The minimum direct gaps below were calculated for 12 crystals of space group R3m with LDA, using SIESTA 5.4.2. Structures come from an earlier relaxation with PBE. The mean atomic mass column is derived from the formula, not computed.

| crystal | mean atomic mass (u) | minimum direct gap (eV) |
|---|---|---|
| Y2Sc2GaN5 | 41 | 1.08 |
| TiSnPb2O6 | 68 | 2.48 |
| GaIn4P5 | 68 | 0.26 |
| Al3GaSb4 | 80 | 0.40 |
| Si2GeN4 | 26 | 2.39 |
| K2TaNbO6 | 45 | 2.09 |
| Si2Ge3 | 55 | 0.35 |
| Zn5SeS4 | 53 | 1.44 |
| Li4CuAgSb2 | 55 | 0.35 |
| GaAlN2 | 31 | 2.70 |
| AlBN2 | 16 | 3.91 |
| AlGa3InP5 | 51 | 1.05 |

In most cases, a crystal with a larger minimum direct gap has a lower mean atomic mass. TiSnPb2O6 and AlGa3InP5 are an exception. With 2.48 eV against 1.05 eV, TiSnPb2O6 has the larger minimum direct gap, yet its mean atomic mass of 68 u is higher than the 51 u of AlGa3InP5. Averaged over the 4 crystals that contain nitrogen, the minimum direct gap is 2.52 eV. For the others it is 1.05 eV. Of all entries, AlBN2 has the largest minimum direct gap (3.91 eV) and GaIn4P5 the smallest minimum direct gap (0.26 eV).